Crystals that contain silver: calculated density and mean nearest-neighbour distance

Each row of the table below is one of 11 crystals that contain silver. The columns give the density and mean nearest-neighbour distance, which we calculated with LDA in VASP 6.6.1.

\begin{tabular}{lrrr}
\hline
crystal & structure & density (g/cm³) & mean nearest-neighbour distance (Å) \\
\hline
La2ZnAg4Pb & R-3m & 9.482 & 2.897 \\
ScAg & CsCl type & 6.804 & 2.894 \\
LiAg3 & Fmmm & 8.948 & 2.785 \\
LiIn2AgPt4 & P4/mmm & 15.073 & 2.755 \\
AgRh & P3m1 & 11.997 & 2.655 \\
LaGa3Ag & I-4m2 & 7.873 & 2.652 \\
AgPtRu3 & R3m & 14.307 & 2.625 \\
AlCo2Ag & P4/mmm & 8.632 & 2.563 \\
Ag2F & CdI2 type & 9.488 & 2.416 \\
AgGaS2 & I-42d & 4.938 & 2.320 \\
Mn6ZnAgN2 & P4/mmm & 8.425 & 2.015 \\
\hline
\end{tabular}

The largest mean nearest-neighbour distance in the table belonged to La2ZnAg4Pb, with 2.897 Å, and the smallest to Mn6ZnAgN2, with 2.015 Å. Sorting the crystals by mean nearest-neighbour distance did not put the density in any clear order. AgRh and LaGa3Ag had nearly the same mean nearest-neighbour distance (2.655 Å and 2.652 Å), but their density differed clearly: 11.997 g/cm³ against 7.873 g/cm³.